### Films with (110) faces, with mean nearest-neighbour distance and work function

The table lists mean nearest-neighbour distance and work function for 10 films with (110) faces. All values were calculated with PBEsol in CP2K 2026.2.

\begin{tabular}{lrrrr}
\hline
crystal & crystal structure & film & mean nearest-neighbour distance (Å) & work function (eV) \\
\hline
Ti2CN(110) & P4/mmm & 4.2 Å & 2.0634 & 3.25 \\
TiNbC2(110) & P4/mmm & 8.8 Å & 2.1192 & 4.06 \\
Ga2CoRu(110) & P4/mmm & 4.1 Å & 2.4609 & 4.83 \\
Pd2Ir7Ru5Si14(110) & – & 15 Å, Pd at the surface & 2.4812 & 4.98 \\
NbFeSb(110) & half-Heusler & 6.2 Å & 2.4848 & 4.29 \\
Al3Co(110) & P4/mmm & 3.9 Å & 2.5033 & 4.42 \\
TaNbRu2(110) & P4/mmm & 6.4 Å & 2.6438 & 4.82 \\
Lu3Sc2Se5(110) & – & 10 Å, Sc at the surface & 2.6824 & 3.16 \\
PbS(110) & rock salt & 14.6 Å & 2.8855 & 4.18 \\
In(110) & I4/mmm & 13.5 Å & 3.2395 & 3.96 \\
\hline
\end{tabular}

Knowing the work function of a crystal here says little about its mean nearest-neighbour distance. At 3.2395 Å, the mean nearest-neighbour distance of In(110) is the largest in the table. The smallest is that of Ti2CN(110), at 2.0634 Å.